Crystals that contain phosphorus compared by elastic constant C33 and formation energy

The elastic constant C33 and formation energy shown here were calculated for 7 crystals that contain phosphorus with SevenNet 0.13.0 at the SevenNet-l3i5 level.

| crystal | C33 (GPa) | formation energy (eV/atom) |
|---|---|---|
| InTlP2 (R3m) | 89 | -0.004 |
| GaInSbP (R3m) | 93 | -0.111 |
| MgIrP2 (R3m) | 103 | -0.202 |
| Ga4SbAs2P (R3m) | 105 | -0.284 |
| Mo4P2C (P-62m) | 265 | -0.400 |
| Mn3Ni3SbP2 (P-6) | 198 | -0.406 |
| Ti2NbP2C (P3m1) | 248 | -0.990 |

In general, the elastic constant C33 decreases as the formation energy increases, though not in every case. Compare Mo4P2C and Mn3Ni3SbP2. With -0.400 eV/atom, the formation energy of Mo4P2C is higher than the -0.406 eV/atom of Mn3Ni3SbP2, yet its elastic constant C33, 265 GPa, is higher than 198 GPa.